### Crystals that contain oxygen: maximum zone-centre phonon frequency without LO shift and transverse speed of sound

The table lists maximum zone-centre phonon frequency without LO shift and transverse speed of sound for 12 crystals that contain oxygen, calculated with MACE-MPA-0 in MACE.

| crystal | structure | max. phonon at Γ, no LO shift (cm⁻¹) | transverse speed of sound (km/s) |
|---|---|---|---|
| PdRh2O4 | spinel | 454.5 | 1.39 |
| CdO | zinc blende | 308.8 | 1.69 |
| Zn2HgO3 | C2 | 472.0 | 1.95 |
| MgPbO3 | R3c | 602.6 | 2.94 |
| GdGa3O6 | C2/m | 717.8 | 3.03 |
| Ca2LaRuO6 | R-3 | 663.4 | 3.19 |
| Sr3HfSnO7 | I4mm | 694.0 | 3.44 |
| KYHf2O6 | P4/mmm | 812.9 | 3.46 |
| Ti2N2O | I4/mmm | 698.5 | 3.46 |
| Zr3HfO8 | R-3m | 647.6 | 3.50 |
| Mg2Ga3InO8 | R-3m | 631.6 | 3.67 |
| Sr3Ti2SnO9 | P-3m1 | 783.6 | 4.21 |

KYHf2O6 tops the table in maximum zone-centre phonon frequency without LO shift with 812.9 cm⁻¹, while CdO comes last with 308.8 cm⁻¹. Crystals with a higher maximum zone-centre phonon frequency without LO shift mostly have a higher transverse speed of sound as well. Compare GdGa3O6 with Mg2Ga3InO8. With 717.8 cm⁻¹, GdGa3O6 has a higher maximum zone-centre phonon frequency without LO shift than Mg2Ga3InO8 (631.6 cm⁻¹), and still its transverse speed of sound of 3.03 km/s is lower than that of Mg2Ga3InO8, which is 3.67 km/s.